I calculated the minimum optical phonon frequency and elastic constant C12 of 16 crystals of space group R3m with PET-OMat-S, using UPET 0.3.1, and the table lists the results.

| crystal | min. optical phonon at Γ (cm⁻¹) | C12 (GPa) |
|---|---|---|
| CoNi2Pt | 77 | 147.10 |
| Ti2Mo2C3 | 72 | 142.25 |
| Mn2NiCu | 98 | 101.97 |
| Ti2AlNi2P | 144 | 89.82 |
| AlBAsN | 153 | 64.60 |
| AlBSbN | 83 | 55.78 |
| MgGeAsP | 59 | 55.59 |
| SiGePbC | 71 | 46.75 |
| Al7As3P4 | 46 | 46.01 |
| Al8SbAs2P5 | 39 | 44.75 |
| Al2In3Sb4N | 19 | 42.10 |
| MgHgS2 | 46 | 40.96 |
| Si7Ge3 | 62 | 40.60 |
| InBSbAs | 25 | 37.41 |
| NiAgAsBr | 46 | 36.57 |
| Ga3InSb4 | 29 | 23.51 |

I see a general tendency for the elastic constant C12 to be higher in crystals whose minimum optical phonon frequency is higher. The tendency does not hold for AlBAsN and CoNi2Pt: with 153 cm⁻¹ the minimum optical phonon frequency of AlBAsN is higher than the 77 cm⁻¹ of CoNi2Pt, while the elastic constant C12 of AlBAsN, 64.60 GPa, is lower than that of CoNi2Pt, 147.10 GPa. Among the crystals that contain indium, 3 in all, the minimum optical phonon frequency averages 24 cm⁻¹. The remaining crystals average 77 cm⁻¹. The minimum optical phonon frequency ranges from 19 cm⁻¹ for Al2In3Sb4N to 153 cm⁻¹ for AlBAsN. Calculations of this kind do not show whether all of these crystals can be made, and some of them exist only on paper.